Calculated longitudinal speed of sound, minimum optical phonon frequency and Young's modulus for crystals of three elements

The table below lists the longitudinal speed of sound, minimum optical phonon frequency and Young's modulus of 10 crystals of three elements, calculated with PBEsol in VASP 6.6.1.

| crystal | structure | longitudinal speed of sound (km/s) | min. optical phonon at Γ (cm⁻¹) | Young's modulus (GPa) |
|---|---|---|---|---|
| LiTiO2 | I4_1/amd | 9.31 | 224.30 | 328.47 |
| Al4PN3 | R3m | 8.82 | 95.32 | 172.45 |
| Ca2RuH6 | Fm-3m | 5.90 | 188.26 | 106.45 |
| Nb2WMo | Cmmm | 5.53 | 94.25 | 238.17 |
| PdPtSi2 | Pmn2_1 | 5.32 | 62.56 | 199.56 |
| TaCoSn | half-Heusler | 5.12 | 185.00 | 237.81 |
| ScInPd2 | Heusler | 4.61 | 97.05 | 114.82 |
| Zn5Te3Se2 | R3m | 3.98 | 28.83 | 65.89 |
| Ca2AsI | R-3m | 3.98 | 62.11 | 52.38 |
| GaAg2Au | P-6m2 | 3.69 | 49.64 | 90.12 |

The minimum optical phonon frequency is highest for LiTiO2, where it reaches 224.30 cm⁻¹, and lowest for Zn5Te3Se2, where it comes to 28.83 cm⁻¹. In most cases, a crystal with a higher longitudinal speed of sound also has a higher minimum optical phonon frequency, though this should be read as a tendency rather than a strict rule. Looking closely, Al4PN3 and TaCoSn do not fit the pattern. The longitudinal speed of sound is 8.82 km/s for Al4PN3 and 5.12 km/s for TaCoSn, while the minimum optical phonon frequency is 95.32 cm⁻¹ for Al4PN3 and 185.00 cm⁻¹ for TaCoSn, so the minimum optical phonon frequency of Al4PN3 is lower.